### Distance to the site's neighbours and maximum gap near the Fermi level of point defects in crystals that contain silicon: calculated values

The table lists the distance to the site's neighbours and maximum gap near the Fermi level of 8 point defects in crystals that contain silicon, which I calculated with PBEsol in GPAW.

```
crystal,crystal structure,defect,mean distance to neighbours (Å),max. gap near the Fermi level (eV)
Si2Ge3,Cm,12.5% B,2.1046,0.220
Si3N4,I-43d,8.33% In,2.0629,3.603
SiGe,P3m1,"B-doped, cell of 32 atoms",2.1264,0.214
SiC,zinc blende,12.5% N,1.9210,0.725
Si,diamond,3.12% P,2.3342,0.455
Si5Ge,Imm2,20% As,2.4204,0.455
SiO2,P4_32_12,"Sn-doped, cell of 24 atoms",1.9268,4.067
SiCO4,P2_1,"Al-doped, cell of 24 atoms",1.7558,5.787
```

- As a tendency, the crystals whose distance to the site's neighbours is larger have a smaller maximum gap near the Fermi level.
- One exception is Si5Ge with 20% As: its distance to the site's neighbours is larger than that of B-doped SiGe (2.4204 Å against 2.1264 Å), yet its maximum gap near the Fermi level is larger (0.455 eV against 0.214 eV).
- The distance to the site's neighbours ranges from 1.7558 Å for Al-doped SiCO4 to 2.4204 Å for Si5Ge with 20% As.
- The 3 crystals that contain germanium have a mean distance to the site's neighbours of 2.2171 Å, the others one of 2.0001 Å.